None of the numbers below were measured. The formation energy and band gap of these 7 crystals of space group Pnna were calculated with PBEsol in VASP 6.6.1. The average atomic mass comes from the chemical formula rather than from the calculations.

| crystal | formation energy (eV/atom) | band gap (eV) | mean atomic mass (u) |
|---|---|---|---|
| NbAsO4 | -2.109 | 2.406 | 38.6 |
| WSiO4 | -1.957 | 0.000 | 46.0 |
| NbSbO4 | -2.237 | 2.459 | 46.4 |
| GaCl2 | -1.032 | 3.428 | 46.9 |
| NbBiO4 | -2.222 | 2.963 | 61.0 |
| WSnO4 | -1.957 | 0.859 | 61.1 |
| WPbO4 | -1.950 | 2.126 | 75.8 |

Of all the crystals here, GaCl2 has the largest band gap (3.428 eV) and WSiO4 the smallest (0.000 eV). Sorting the crystals by formation energy does not bring any clear order to their band gaps. WSiO4 and WPbO4 have nearly the same formation energy, -1.957 eV/atom and -1.950 eV/atom, but clearly different band gaps: 0.000 eV against 2.126 eV.